This table covers 10 films that contain sulfur. Its columns show the electron affinity, band gap and ionisation energy. Each value is the result of a calculation with WC, done in Quantum ESPRESSO. These calculations start from structures that were already relaxed with PBE.

| crystal | crystal structure | film | electron affinity (eV) | band gap (eV) | ionisation energy (eV) |
|---|---|---|---|---|---|
| Rh2S3(0001) | – | 8 Å, Rh at the surface | 5.0 | 0.2 | 5.158 |
| Hf2P2S(10-11) | P-3m1 | 6.2 Å | 3.3 | 0.5 | 3.798 |
| MgMnS2(010) | Cm | 7.3 Å | 4.5 | 0.6 | 5.119 |
| Al2Rh4S9(0001) | – | 8 Å, Al at the surface | 5.3 | 0.8 | 6.070 |
| SnPbTeS(010) | Cm | 8.8 Å | 3.7 | 0.9 | 4.599 |
| In2Rh4S9(0001) | – | 8 Å, In at the surface | 4.4 | 1.0 | 5.339 |
| Sc2CS(11-20) | P3m1 | 5.7 Å | 2.5 | 1.1 | 3.534 |
| Pb2SeS(100) | Pmmn | 8.6 Å | 3.5 | 1.2 | 4.713 |
| Lu2SO2(0001) | – | 12 Å, S at the surface | 5.0 | 2.2 | 7.225 |
| LiGaS2(110) | I-42d | 10.0 Å | 3.7 | 2.6 | 6.299 |

In most cases, the crystal with the higher ionisation energy also has the larger electron affinity. LiGaS2(110) and Rh2S3(0001) go against the trend. The ionisation energy is 6.299 eV for LiGaS2(110) and 5.158 eV for Rh2S3(0001). But the electron affinity is 3.7 eV for LiGaS2(110) and 5.0 eV for Rh2S3(0001), so it is smaller for LiGaS2(110). The 3 crystals that contain rhodium have a mean electron affinity of 4.9 eV. The others average 3.7 eV. At the top for electron affinity stands Al2Rh4S9(0001), with 5.3 eV. At the bottom stands Sc2CS(11-20), with 2.5 eV.